## Summary of Poisson's ratio, mean nearest-neighbour distance, transverse speed of sound and elastic constant C13 across crystals of space group P-3m1

You'll find 8 crystals of space group P-3m1 listed below together with their Poisson's ratio, mean nearest-neighbour distance, transverse speed of sound and elastic constant C13, each calculated with r2SCAN using VASP 6.6.1.

| crystal | Poisson's ratio | mean nearest-neighbour distance (Å) | transverse speed of sound (km/s) | C13 (GPa) |
|---|---|---|---|---|
| Sc2AlN3 | 0.2171 | 2.16 | 6.13 | 93.3 |
| Mg3As2 | 0.3059 | 2.66 | 2.75 | 28.1 |
| GaInCu2O4 | 0.3634 | 1.91 | 2.70 | 110.7 |
| SrCd2P2 | 0.2406 | 2.74 | 2.69 | 32.3 |
| Cd3SeS2 | 0.2978 | 2.76 | 2.43 | 55.6 |
| Mg3Sb2 | 0.3182 | 2.88 | 2.19 | 21.8 |
| CaCd2Sb2 | 0.2891 | 2.96 | 1.94 | 23.9 |
| Mg3Bi2 | 0.3189 | 2.95 | 1.70 | 20.0 |

Broadly, the higher the elastic constant C13, the smaller the mean nearest-neighbour distance, though the rule is not strict. Take Cd3SeS2 and Mg3As2, which do not fit: the elastic constant C13 of Cd3SeS2 is higher (55.6 GPa, against 28.1 GPa for Mg3As2), whilst its mean nearest-neighbour distance is larger (2.76 Å, against 2.66 Å).